### Computed effective hole mass and density for crystals of space group Imm2 that contain phosphorus

The following table holds effective hole mass and density of 9 crystals of space group Imm2 that contain phosphorus, as computed with PBE in VASP.

```
crystal      hole mass (mₑ)  density (g/cm³)
AlGa2AsP2               0.2            3.860
Al4GaIn2P7              0.4            3.320
Al6GaAs6P               0.3            3.645
Ga3As2P                 0.1            4.751
Al6BAs6P                0.3            3.567
GaIn2AsP2               0.1            4.734
Al5Sb2As2P              0.3            3.653
Al3Ga2As3P2             0.3            3.748
Al2GaP2N                0.5            3.221
```

We see a general tendency for a higher density to go with a smaller effective hole mass.

PBE usually gives volumes slightly larger than measured, and so densities slightly too low.